The table lists the formation energy, elastic constant C44 and transverse speed of sound of 10 crystals that contain zinc, as calculated with MACE-MPA-0 in MACE. The mean atomic mass is not a calculated result. It follows directly from the chemical formula.

| crystal | formation energy (eV/atom) | C44 (GPa) | transverse speed of sound (km/s) | mean atomic mass (u) |
|---|---|---|---|---|
| Mg3ZnO4 (R-3m) | -2.484 | 74.18 | 4.6 | 25.3 |
| ZnGaIn3CdO8 (R3m) | -1.669 | 44.57 | 2.8 | 51.4 |
| ScZn3InO6 (R3m) | -2.039 | 42.01 | 3.0 | 41.1 |
| MgZnCd2O4 (P-4m2) | -1.631 | 40.20 | 2.3 | 47.3 |
| CaZn5O6 (P31m) | -1.802 | 31.25 | 2.6 | 38.6 |
| ZnBePb2As4 (I-42m) | -0.002 | 24.49 | 1.7 | 98.6 |
| CaZnO2 (P3m1) | -2.194 | 23.74 | 2.5 | 34.4 |
| MgZnSe2 (P6_3mc) | -0.981 | 17.30 | 2.3 | 61.9 |
| ZnAlPd (half-Heusler) | -0.417 | 16.00 | 1.3 | 66.3 |
| CaZnPt3O8 (R3m) | -1.206 | 13.53 | 2.0 | 63.0 |

At the top of the range in transverse speed of sound stands Mg3ZnO4 with 4.6 km/s. At the bottom stands ZnAlPd with 1.3 km/s. Crystals with a higher transverse speed of sound mostly have a lower formation energy. An exception is seen for ZnGaIn3CdO8 and CaZnO2: ZnGaIn3CdO8 has the higher transverse speed of sound of the two (2.8 km/s against 2.5 km/s), yet its formation energy is higher (-1.669 eV/atom against -2.194 eV/atom). Among the listed crystals, 7 contain oxygen. Their mean transverse speed of sound is 2.8 km/s, compared with 1.8 km/s for the rest.